**Volume per atom and formation energy of crystals that contain nickel**

Here we look at 8 crystals that contain nickel. Their volume per atom and formation energy, given in the table, come from calculations with r2SCAN carried out in the unnamed plane-wave code.

```
crystal              volume per atom (Å³)  formation energy (eV/atom)
In2NiAg (C2/m)                       19.7                     −0.0832
Ba6Ni5S15 (R32)                      22.9                     −1.2172
Al3CoNiCu (Cmcm)                     12.2                     −0.2944
La2CdNiSb4 (P-4m2)                   26.2                     −0.7856
VCrNi8 (P4/m)                        10.6                     −0.0250
Y2Ni3S2 (R-3m)                       16.9                     −0.9110
Ni5Cu4Pd3Sn4 (Pmmm)                  13.9                     −0.1285
CoNi2Mo2Si4 (P3m1)                   13.8                     −0.0632
```

If we order the crystals by formation energy, the volume per atom mostly decreases along the list, so a higher formation energy tends to come with a smaller volume per atom. In2NiAg and Al3CoNiCu go against this tendency. In2NiAg has the higher formation energy (−0.0832 eV/atom against −0.2944 eV/atom), yet its volume per atom is larger: 19.7 Å³ against 12.2 Å³. The formation energy is highest for VCrNi8, at −0.0250 eV/atom, and lowest for Ba6Ni5S15, at −1.2172 eV/atom.